## Crystals that contain gallium and their mean nearest-neighbour distances

For 12 crystals that contain gallium, we calculated the mean nearest-neighbour distances with SCAN+rVV10, running VASP. Here is what came out. We did not calculate the mean atomic mass. It is simply worked out from the formula.

```
crystal     structure  mean atomic mass (u)  mean nearest-neighbour distance (Å)
Al5GaSb6        P-4m2                    78                                 2.66
Al2GaSb3         Imm2                    81                                 2.65
GaInAs2         P-4m2                    84                                 2.51
AlGa2InAs4       Amm2                    73                                 2.47
Al5GaAs6        P-4m2                    55                                 2.45
GaAl3As4        P-43m                    56                                 2.45
GaSe              R3m                    74                                 2.44
Al5GaP6         P-4m2                    33                                 2.36
GaCuS2          I-42d                    49                                 2.28
Ga2S3              Cc                    47                                 2.24
GaAgO2          I-42d                    52                                 1.97
Al2GaN3          Imm2                    28                                 1.89
```

Al5GaSb6 comes out on top for mean nearest-neighbour distance with 2.66 Å, while Al2GaN3 sits at the bottom with 1.89 Å. On the whole, the mean atomic mass follows the mean nearest-neighbour distance upward, although some crystals may not fit the trend.

A case that breaks the pattern is Al5GaP6 next to GaAgO2. Its mean nearest-neighbour distance is larger, 2.36 Å compared with 1.97 Å, and still its mean atomic mass is lower, 33 u compared with 52 u. Likewise, Al5GaSb6 has a larger mean nearest-neighbour distance than GaInAs2 (2.66 Å and 2.51 Å), while its mean atomic mass is lower, with 78 u for Al5GaSb6 and 84 u for GaInAs2. The series Al5GaP6 2.36 Å, Al5GaAs6 2.45 Å, Al5GaSb6 2.66 Å changes one element down a group, and the mean nearest-neighbour distance goes up every time.